Results for films with (100) faces: ionisation energy, surface energy, electron affinity and minimum direct gap

Below are 12 films with (100) faces. For each, the ionisation energy, surface energy, electron affinity and minimum direct gap were calculated with r2SCAN, using the unnamed plane-wave code.

| crystal | crystal structure | film | ionisation energy (eV) | surface energy (J/m²) | electron affinity (eV) | minimum direct gap (eV) |
|---|---|---|---|---|---|---|
| TiWO5(100) | Pmn2_1 | 9.5 Å | 6.8 | 0.85 | 5.34 | 1.88 |
| Pb3O4(100) | Pbam | 17.0 Å | 6.2 | 0.32 | 4.71 | 1.79 |
| TiO2(100) | Pbcn | 6.8 Å | 8.1 | 1.43 | 5.17 | 2.98 |
| SiGeO4(100) | Cmmm | 15.3 Å | 8.3 | 1.38 | 4.67 | 3.66 |
| CaPbH4(100) | Pmn2_1 | 5.4 Å | 4.2 | 0.43 | 2.48 | 1.84 |
| LaTaO4(100) | I-4m2 | 10.0 Å | 5.7 | 0.65 | 2.85 | 3.38 |
| Sr5TeSe4(100) | I4/m | 9.9 Å | 4.6 | 0.55 | 2.03 | 2.81 |
| Al4GaP5(100) | Imm2 | 3.9 Å | 6.2 | 0.81 | 3.63 | 2.65 |
| CdHgS2(100) | Pna2_1 | 14.3 Å | 6.0 | 0.31 | 4.80 | 1.16 |
| ZnCd4Te4Se(100) | I-4m2 | 4.5 Å | 5.6 | 0.24 | 3.43 | 2.16 |
| ScPO4(100) | I-4 | 14.3 Å | 7.1 | 0.94 | 3.72 | 3.34 |
| ZrO2(100) | P4_2/nmc | 16.3 Å | 5.8 | 1.44 | 1.92 | 3.97 |

A trend is visible. Crystals with a larger minimum direct gap mostly show a higher surface energy. Sr5TeSe4(100) is an exception. Its minimum direct gap is larger than that of TiWO5(100) (2.81 eV against 1.88 eV). Yet its surface energy, 0.55 J/m², is lower than that of TiWO5(100), 0.85 J/m².

The 7 crystals that contain oxygen have a mean surface energy of 1.00 J/m². For the others, the mean is 0.47 J/m². The surface energy reaches its maximum for ZrO2(100) and its minimum for ZnCd4Te4Se(100). The two values are 1.44 J/m² and 0.24 J/m².